A table of shear modulus, density and elastic constant C12 for crystals of space group Im-3m

Here we look at 8 crystals of space group Im-3m. Their shear modulus, density and elastic constant C12 were calculated with PET-MAD-S 1.6, using UPET 0.3.1, and are given in the table.

| crystal | shear modulus (GPa) | density (g/cm³) | C12 (GPa) |
|---|---|---|---|
| Cs3RbBr4 | 9.71 | 4.24 | 5.3 |
| Cs3RbF4 | 10.54 | 5.04 | 6.3 |
| Lu3ScAg4 | 33.73 | 9.67 | 56.6 |
| ZrV3Rh12 | 132.23 | 11.08 | 167.7 |
| V3W5 | 93.56 | 14.84 | 150.7 |
| Nb3W5 | 81.35 | 14.88 | 130.4 |
| Ta7Nb | 31.71 | 15.53 | 118.5 |
| Ta3W5 | 81.77 | 18.26 | 145.6 |

Of all the crystals in the table, ZrV3Rh12 has the highest shear modulus (132.23 GPa) and Cs3RbBr4 the lowest (9.71 GPa). In general, the elastic constant C12 and the shear modulus go up together, although not in every case. Ta7Nb and Lu3ScAg4 depart from this pattern. The elastic constant C12 is higher for Ta7Nb (118.5 GPa) than for Lu3ScAg4 (56.6 GPa), yet the shear modulus of Ta7Nb, at 31.71 GPa, is lower than the 33.73 GPa found for Lu3ScAg4. The 3 crystals that contain tungsten have a mean shear modulus of 85.56 GPa, compared with 43.58 GPa for the others.